Below are 11 crystals that contain cadmium with their Debye temperature, mean nearest-neighbour distance and elastic constant C11, calculated with optB88-vdW using SIESTA. Mean atomic masses were taken from the formulas rather than calculated.

```
crystal             elastic Debye temperature (K)  mean nearest-neighbour distance (Å)  mean atomic mass (u)  C11 (GPa)
LaCd (CsCl type)                              177                                 3.38                125.66         61
CdTe (zinc blende)                            154                                 2.86                120.00         52
CdTe (wurtzite)                               140                                 2.87                120.00         53
CdSe (zinc blende)                            175                                 2.68                 95.69         60
CdPbP2 (I-42d)                                221                                 2.62                 95.39         69
Cd3HgSeS3 (P3m1)                              179                                 2.59                 89.12         75
CdSnP2 (I-42d)                                272                                 2.58                 73.27         81
CdS (wurtzite)                                209                                 2.57                 72.23         80
CdS (zinc blende)                             211                                 2.57                 72.23         69
CaCdPF (P4/nmm)                               320                                 2.56                 50.62        132
CdF2 (fluorite)                               288                                 2.36                 50.14        167
```

Of all entries, CdF2 has the highest elastic constant C11 (167 GPa) and CdTe (zinc blende) the lowest elastic constant C11 (52 GPa). Crystals with a higher elastic constant C11 tend to have a higher Debye temperature as well. CdS (wurtzite) and CdPbP2 go against this. CdS (wurtzite) has the higher elastic constant C11 (80 GPa against 69 GPa), yet its Debye temperature is lower (209 K against 221 K). Swapping one element for the next one down its group lowers the elastic constant C11 each time: CdS (zinc blende) 69 GPa, CdSe 60 GPa, CdTe (zinc blende) 52 GPa.